**Young's modulus, mean nearest-neighbour distance and transverse speed of sound for a set of crystals of four elements**

The table below gives the Young's modulus, mean nearest-neighbour distance and transverse speed of sound of 9 crystals of four elements. All values were calculated with PBE in the unnamed plane-wave code.

```
crystal      structure  Young's modulus (GPa)  mean nearest-neighbour distance (Å)  transverse speed of sound (km/s)
SiGeN2O           P2_1                 178.69                               1.7072                             4.525
Sc2AsPO8         I-4m2                 179.49                               1.7223                             4.203
Hf2TiSnO8           P2                 127.84                               2.0186                             2.654
BaCa3Zn2N4        Amm2                  77.19                               2.0823                             2.703
HfTi2PbO6       P4/mmm                  90.54                               2.0961                             1.989
Zr2AsP3S12          Pm                  26.89                               2.1250                             2.028
GaInAsN     I2_12_12_1                 102.07                               2.2104                             2.599
HfWSiC            Pmmm                 171.63                               2.4097                             2.362
TiNbAl2Ru4        R-3m                 266.15                               2.6372                             3.441
```

As a rule, the Young's modulus is higher where the transverse speed of sound is higher, though the rule is not strict. One exception is BaCa3Zn2N4. Its transverse speed of sound is higher than that of HfWSiC (2.703 km/s against 2.362 km/s), and still its Young's modulus, at 77.19 GPa, is lower than that of HfWSiC, at 171.63 GPa. Likewise, SiGeN2O does not follow the tendency when set beside TiNbAl2Ru4. Although SiGeN2O has a higher transverse speed of sound than TiNbAl2Ru4 (4.525 km/s and 3.441 km/s), its Young's modulus is lower, at 178.69 GPa against 266.15 GPa for TiNbAl2Ru4. The mean transverse speed of sound is 2.335 km/s for the 3 crystals that contain hafnium and 3.250 km/s for all others.